Formation energy and mean nearest-neighbour distance calculated for crystals of space group P3m1

The following table gives the formation energy and mean nearest-neighbour distance of 10 crystals of space group P3m1, as calculated in VASP with PBEsol. Unlike the other columns, the mean atomic mass comes from the formula alone, not from the calculations.

| crystal | formation energy (eV/atom) | mean nearest-neighbour distance (Å) | mean atomic mass (u) |
|---|---|---|---|
| Ga2In4Sb5P | −0.0736 | 2.663 | 103 |
| Zn7HgTe2S6 | −0.5688 | 2.368 | 69 |
| Si4Sn3C9 | 0.9963 | 1.851 | 36 |
| Ni6Ru2Si3Ge | −0.4544 | 2.376 | 59 |
| Lu2YSc3O9 | −3.5500 | 2.165 | 48 |
| Si3Ge5 | 0.0186 | 2.401 | 56 |
| CaAlSiH | −0.4263 | 2.090 | 24 |
| Sr3ZrTiRuO9 | −2.8668 | 2.120 | 43 |
| HfTaN2 | −1.1192 | 2.031 | 97 |
| In8Sb4As3P | −0.0955 | 2.662 | 104 |

In most cases, a higher mean atomic mass goes together with a larger mean nearest-neighbour distance. One exception: HfTaN2 has a higher mean atomic mass than Lu2YSc3O9 (97 u against 48 u), while the mean nearest-neighbour distance of HfTaN2 is smaller (2.031 Å against 2.165 Å). Of the crystals in the table, Ga2In4Sb5P has the largest mean nearest-neighbour distance, at 2.663 Å, and Si4Sn3C9 has the smallest, at 1.851 Å.